What follows are the calculated maximum gap near the Fermi level, outward shift of the neighbours and maximum shift of a host atom of 7 oxygen vacancies. The method was PBEsol, and the program was GPAW 26.7.0.

| crystal | crystal structure | defect | max. gap near the Fermi level (eV) | mean outward shift of neighbours (Å) | max. shift of a host atom (Å) |
|---|---|---|---|---|---|
| Cr3AlCl4O4 | – | O vacancy (next to 4 Cr), sheet, cell of 23 atoms | 0.52 | -0.013 | 0.1 |
| KCu3O2 | R-3m | O vacancy, cell of 23 atoms | 1.18 | -0.247 | 0.7 |
| GeO2 | P4_2/mnm | O vacancy, cell of 23 atoms | 1.28 | -0.052 | 0.1 |
| Mg3ZnO4 | Pm-3m | O vacancy (next to 6 Mg), cell of 31 atoms | 1.43 | 0.017 | 0.0 |
| TeO2 | P4_12_12 | O vacancy, cell of 23 atoms | 1.52 | -0.131 | 0.3 |
| GeSnO4 | Cmmm | O vacancy (next to 2 Ge and 1 Sn), cell of 23 atoms | 1.61 | -0.175 | 0.8 |
| ZrO2 | P4_2/nmc | O vacancy, cell of 23 atoms | 2.81 | -0.052 | 0.1 |

The maximum gap near the Fermi level spans a range from 0.52 eV for the O vacancy in Cr3AlCl4O4 to 2.81 eV for the O vacancy in ZrO2. There is no clear link between the maximum gap near the Fermi level and the maximum shift of a host atom in these crystals.